# Crystals of space group P-3m1 that contain sulfur: minimum direct gap, Poisson's ratio and effective hole mass

These are my PBEsol results from the unnamed code for 7 crystals of space group P-3m1 that contain sulfur, listing the minimum direct gap, Poisson's ratio and effective hole mass of each.

| crystal | minimum direct gap (eV) | Poisson's ratio | hole mass (mₑ) |
|---|---|---|---|
| Sr3SeS2 | 2.62 | 0.23 | 0.51 |
| MgPb2S3 | 0.71 | 0.28 | 0.22 |
| CdPb2SeS2 | 0.65 | 0.33 | 0.49 |
| Mg2SnS3 | 1.35 | 0.27 | 0.44 |
| Ba2MgS3 | 2.32 | 0.31 | 0.51 |
| Ba3SeS2 | 2.06 | 0.26 | 0.54 |
| Sr2MgS3 | 3.05 | 0.26 | 0.49 |

In general, the Poisson's ratio goes down as the minimum direct gap goes up. Where the minimum direct gap is larger, the Poisson's ratio tends to be lower. One case that doesn't fit is Ba2MgS3 compared with Mg2SnS3. The minimum direct gap of Ba2MgS3 is 2.32 eV and that of Mg2SnS3 is 1.35 eV, but the Poisson's ratio of Ba2MgS3 (0.31) is higher than the 0.27 of Mg2SnS3. CdPb2SeS2 has the highest Poisson's ratio in the table at 0.33, and Sr3SeS2 has the lowest Poisson's ratio at 0.23.